The values in this table come from GLLB-SC calculations in GPAW 26.7.0 and cover the band gaps of 10 crystals that contain phosphorus. A relaxation with PBEsol precedes these calculations and supplies the crystal structures. We take the mean atomic mass from the formula, not from the calculations.

| crystal | structure | band gap (eV) | mean atomic mass (u) |
|---|---|---|---|
| Al2GaIn2P5 | Cm | 2.676 | 50.8 |
| In2AsP | P3m1 | 0.672 | 83.9 |
| Mg2PI | R-3m | 2.555 | 51.6 |
| MgCdGe2P4 | I-4 | 2.353 | 50.7 |
| Ga3As2P | Cc | 1.654 | 65.0 |
| Li3P | P6_3/mmc | 1.915 | 12.9 |
| Ga3AsP2 | P-4m2 | 2.163 | 57.7 |
| Ga4As3P | P-43m | 1.475 | 66.8 |
| AlPO4 | P3_121 | 9.849 | 20.3 |
| Ga3As2P | Pmm2 | 1.579 | 65.0 |

Where the band gap is larger, the mean atomic mass is mostly lower. Al2GaIn2P5 departs from this tendency: its band gap is larger than that of Li3P (2.676 eV against 1.915 eV), yet its mean atomic mass is higher (50.8 u against 12.9 u). The band gap ranges from 0.672 eV for In2AsP to 9.849 eV for AlPO4.